We ran PBE calculations in VASP for 7 crystals of the CdI2 type that contain tungsten. The table gives the resulting lattice parameter a and density of states near the Fermi level for each of them.

```
crystal  a (Å)  DOS within 0.2 eV of the Fermi level (states/eV per atom)
WMo2     4.483                                                        0.6
TiW2     4.486                                                        1.1
W2Mo     4.496                                                        0.5
TaW2     4.553                                                        0.4
NbW2     4.556                                                        0.4
Nb2W     4.599                                                        0.9
Ta2W     4.603                                                        1.0
```

The lattice parameter a does not follow the density of states near the Fermi level in any obvious way here. The lattice parameter a spans from 4.483 Å for WMo2 up to 4.603 Å for Ta2W.